Point defects in crystals that contain oxygen: gap between filled and empty levels and maximum atomic spin moment

The table lists gap between filled and empty levels and maximum atomic spin moment for 11 point defects in crystals that contain oxygen, calculated with PBE in CP2K 2026.2.

```
crystal	crystal structure	defect	gap between filled and empty levels (eV)	max. spin moment of an atom (μB)
NaTiSi2O6	C2/c	Ti vacancy, cell of 39 atoms	2.258	0.000
NaHO	P2_1/m	H interstitial, cell of 25 atoms	0.958	0.538
Li2Si2O5	Ccc2	V-doped, cell of 36 atoms	0.725	1.025
Y2TaNbO8	C2	12.5% N	0.576	0.789
MgZnO2	Pmn2_1	Ni-doped, cell of 32 atoms	0.457	1.648
LaInCu2O4	C2/m	25% N, +2% biaxial strain in the (001) plane	0.163	0.531
NaLiN2O6	R-3	Cd-doped, cell of 40 atoms	0.075	0.178
LiSn2BiO6	R3	Zn-doped, cell of 40 atoms	0.000	0.058
HfWO5	Pmm2	10% N	0.000	1.026
ZrSiO4	I4_1/a	25% In	0.000	0.100
YAlO3	P3m1	8.33% N	0.000	0.806
```

The data show no clear dependence of gap between filled and empty levels on maximum atomic spin moment.